**Films that contain platinum: surface energy and mean nearest-neighbour distance**

Here we look at 8 films that contain platinum. Their surface energy and mean nearest-neighbour distance were calculated with PET-OMAD-S, using UPET 0.3.1, and are collected in the table.

```
crystal,crystal structure,film,surface energy (J/m²),mean nearest-neighbour distance (Å)
Cu3Pt(111),Cu3Au type,4.3 Å,1.67,2.5265
PdPtTe2(11-20),P-3m1,8.4 Å,0.58,2.6848
PtIrSiGe(100),Pmn2_1,5.4 Å,1.81,2.3812
Pt2Si3(0001),P6_3/mmc,18.0 Å,1.30,2.4336
PdPtAs4(100),P-1,12.6 Å,1.19,2.4219
AgAuPt2(010),C2/m,5.6 Å,1.76,2.6864
PdPtGe2(100),Pmn2_1,5.5 Å,1.33,2.4674
Cu6Pt(100),C2/m,4.3 Å,1.78,2.4586
```

For this set, the mean nearest-neighbour distance and the surface energy appear to be unrelated. Look at PdPtTe2(11-20) (mean nearest-neighbour distance 2.6848 Å, surface energy 0.58 J/m²) and AgAuPt2(010) (mean nearest-neighbour distance 2.6864 Å, surface energy 1.76 J/m²): close in the one, clearly apart in the other.